## Elastic constant C11, bulk modulus and minimum optical phonon frequency for crystals of space group F-43m

For this exercise, 15 crystals of space group F-43m were calculated with SevenNet-0 in SevenNet, and the table gives their elastic constant C11, bulk modulus and minimum optical phonon frequency.

| crystal | C11 (GPa) | bulk modulus (GPa) | min. optical phonon at Γ (cm⁻¹) |
|---|---|---|---|
| TaCoW2 | 319.07 | 284 | 90.52 |
| CaLaTiAlO6 | 304.95 | 183 | -169.00 |
| NbCo4W | 295.02 | 234 | 68.24 |
| SrLaTiAlO6 | 291.49 | 178 | -129.30 |
| NbCo4Mo | 281.15 | 218 | 74.05 |
| Ge5SnN8 | 269.08 | 206 | 134.42 |
| TaNbCo4 | 262.46 | 208 | 56.95 |
| TiNbRuMo | 260.48 | 214 | 84.35 |
| TaMnAlRu | 248.38 | 197 | 124.25 |
| MgZnGa4O8 | 209.75 | 161 | 115.66 |
| MgPt4Sn | 171.01 | 161 | -54.04 |
| TiNbAlMo | 167.48 | 154 | 91.21 |
| MgZnGa4N4F4 | 109.36 | 105 | 40.85 |
| MgAg4Sn | 87.17 | 72 | -33.69 |
| K2ZrZnSe4 | 69.18 | 69 | -65.83 |

On the whole, a higher bulk modulus goes with a higher elastic constant C11 in this table. Not every pair follows this. Although TiNbRuMo has a higher bulk modulus than CaLaTiAlO6 (214 GPa against 183 GPa), its elastic constant C11 is lower (260.48 GPa against 304.95 GPa). The 4 crystals that contain cobalt have a mean bulk modulus of 236 GPa. The others have a mean of 155 GPa.

A word on reading the table: the phonon frequencies shown as negative are imaginary frequencies. They show that this form of the structure is not stable. Keep in mind that these calculations cannot show whether every crystal listed can actually be made, and some are known only on paper.